For 11 crystals of space group Cmcm I computed the band gaps using HSE06 as implemented in the unnamed code. The values are collected below. I used structures relaxed with PBEsol as input for these calculations. Mean atomic masses follow from the formulas and are given here only for comparison.

```
crystal	band gap (eV)	mean atomic mass (u)
BaScIO2	4.16	68.2
BaLuIO2	4.15	94.2
FeSeO4	0.00	33.1
ScBiSeO2	1.77	73.0
SrCoTeO	0.00	72.5
SrBiClO2	4.54	72.8
GdYCuO4	0.00	53.4
Ge3N2O3	3.24	36.7
VSe	2.25	65.0
VTe	0.35	89.3
Al4O5	1.91	20.9
```

As far as I can tell, the band gap and the mean atomic mass vary independently in this table. Whether all of these crystals can be made is not something these calculations show. Some of them have only been proposed on paper.